The values in this table were calculated, not taken from elsewhere: band gap, formation energy and mean nearest-neighbour distance for 8 crystals that contain zinc, from rVV10 runs in the unnamed plane-wave code.

| crystal | structure | band gap (eV) | formation energy (eV/atom) | mean nearest-neighbour distance (Å) |
|---|---|---|---|---|
| ZnGeSn2O4 | Pm | 0.703 | −1.29 | 2.0633 |
| ZnPbO2 | Pmma | 0.686 | −1.18 | 2.1200 |
| ZnGeSe3 | R-3 | 0.000 | −0.23 | 2.4631 |
| ZnHgSn2Se4 | P4/nmm | 0.000 | −0.14 | 2.7428 |
| Zn5Ge3O8 | Cm | 0.000 | −1.21 | 1.9504 |
| Ti2ZnPd | P4/mmm | 0.000 | −0.32 | 2.7407 |
| ZnHgSn2S4 | P4/nmm | 0.000 | −0.27 | 2.6051 |
| ZnGe2SnO5 | P3m1 | 0.000 | −1.26 | 2.0532 |

The formation energy ranged from −1.29 eV/atom for ZnGeSn2O4 up to −0.14 eV/atom for ZnHgSn2Se4. There was a general tendency for a larger mean nearest-neighbour distance to go with a higher formation energy. One exception was ZnGeSn2O4: its mean nearest-neighbour distance was larger than that of Zn5Ge3O8 (2.0633 Å against 1.9504 Å), yet its formation energy was lower (−1.29 eV/atom against −1.21 eV/atom). The 4 crystals that contain oxygen had a mean formation energy of −1.23 eV/atom, against −0.24 eV/atom for the rest. Some of these crystals exist only on paper, and calculations like these did not tell whether all of them can be made.